**Density of states near the Fermi level and Fermi velocity across crystals of space group Cmmm**

We calculated the density of states near the Fermi level and Fermi velocity of 16 crystals of space group Cmmm with PBEsol, using FLEUR, and collect the values below. The mean atomic mass is not a result of the calculations. It follows directly from the formula.

| crystal | DOS within 0.2 eV of the Fermi level (states/eV per atom) | mean Fermi velocity (×10⁵ m/s) | mean atomic mass (u) |
|---|---|---|---|
| Al3In | 0.401 | 11.46 | 48.9 |
| MgAl3 | 0.386 | 9.97 | 26.3 |
| TaSi | 0.407 | 8.34 | 104.5 |
| W3Mo | 0.498 | 7.52 | 161.9 |
| NbW3 | 0.407 | 7.52 | 161.1 |
| TaMo3 | 0.460 | 7.00 | 117.2 |
| TaNb | 1.370 | 5.42 | 136.9 |
| MgW | 0.553 | 5.08 | 104.1 |
| MnW | 0.879 | 4.47 | 119.4 |
| Fe2PdPt | 0.640 | 4.40 | 103.3 |
| MnMo | 0.987 | 4.29 | 75.4 |
| Cu3Rh | 0.717 | 3.85 | 73.4 |
| TiNb | 1.622 | 3.83 | 70.4 |
| ZrNb3 | 1.594 | 3.60 | 92.5 |
| CoCu | 1.000 | 3.21 | 61.2 |
| MnFe2Co | 1.332 | 2.45 | 56.4 |

Crystals with a higher Fermi velocity mostly have a lower density of states near the Fermi level. An exception appears between TaNb (Fermi velocity 5.42 ×10⁵ m/s, density of states near the Fermi level 1.370 states/eV per atom) and Cu3Rh (Fermi velocity 3.85 ×10⁵ m/s, density of states near the Fermi level 0.717 states/eV per atom). The Fermi velocity is higher for TaNb, but its density of states near the Fermi level is higher. No crystal in the table exceeds the density of states near the Fermi level of TiNb, and none falls below that of MgAl3.